Distance to the site's neighbours and change in volume per atom of point defects in crystals that contain vanadium from calculation

The table below collects the calculated distance to the site's neighbours and change in volume per atom of 10 point defects in crystals that contain vanadium, obtained with PBEsol in Quantum ESPRESSO.

```
crystal,crystal structure,defect,mean distance to neighbours (Å),change in volume (%)
HfV2,cubic Laves,25% W,2.964,-3.28
VNi2,Immm,"20% Nb, −0.5% biaxial strain in the (100) plane",2.551,2.27
YVO4,I4_1/amd,16.7% Cd,2.422,0.39
MgVCrO4,Imma,"Pb-doped, cell of 28 atoms",2.330,5.63
VTl3Se4,I-43m,12.5% P,2.251,-2.90
V2AlC,P6_3/mmc,12.5% Cl,2.148,2.64
TaVC2,I4_1/amd,"W-doped, cell of 32 atoms",2.148,-0.56
VO,rock salt,"Mo-doped, cell of 32 atoms",2.139,1.13
VN,NiAs type,5.56% O,2.070,0.22
VMnCuO4,Cmcm,"Hf-doped, cell of 28 atoms",1.956,1.35
```

In this table the distance to the site's neighbours and the change in volume per atom show no clear relation. The 4 crystals that contain oxygen have a mean change in volume per atom of 2.12 %, the others one of −0.27 %. Of the crystals listed, Pb-doped MgVCrO4 has the largest change in volume per atom, 5.63 %, and HfV2 with 25% W the smallest, −3.28 %.